Calculated mean nearest-neighbour distance and surface energy of films that contain selenium

Calculated mean nearest-neighbour distance and surface energy for 11 films that contain selenium. Method: Stillinger-Weber. Code: LAMMPS 22 Jul 2025.

| crystal | crystal structure | film | mean nearest-neighbour distance (Å) | surface energy (J/m²) |
|---|---|---|---|---|
| Zn5Te2Se2S(11-20) | R3m | 8.3 Å | 2.4657 | 0.81 |
| ZnCdTeSe(11-20) | R3m | 15.3 Å | 2.5468 | 0.75 |
| Zn5SeS4(010) | Cm | 7.7 Å | 2.3570 | 1.12 |
| Cd6TeSe2S3(10-10) | P31m | 6.5 Å | 2.5631 | 0.80 |
| ZnSe(110) | zinc blende | 10.1 Å | 2.4548 | 0.95 |
| ZnCdSe2(11-20) | P3m1 | 10.3 Å | 2.4931 | 0.83 |
| Zn3Cd2Te3Se2(11-20) | R3m | 8.7 Å | 2.5760 | 0.69 |
| ZnCd3Se2S2(010) | Cm | 10.4 Å | 2.4696 | 0.87 |
| Cd5Se2S3(010) | Cm | 8.4 Å | 2.5442 | 0.85 |
| ZnCdSeS(11-20) | R3m | 8.0 Å | 2.4373 | 0.86 |
| Zn5Te4Se(100) | Imm2 | 8.5 Å | 2.5699 | 0.75 |

Most crystals here follow one pattern. The larger the mean nearest-neighbour distance, the lower the surface energy. A few break it. Not all pairs follow. For Cd5Se2S3(010), mean nearest-neighbour distance is 2.5442 Å and surface energy is 0.85 J/m². For Zn5Te2Se2S(11-20), mean nearest-neighbour distance is 2.4657 Å and surface energy is 0.81 J/m². So the larger mean nearest-neighbour distance comes with the higher surface energy here. Mean surface energy for the 5 crystals that contain tellurium: 0.76 J/m². For the rest: 0.91 J/m².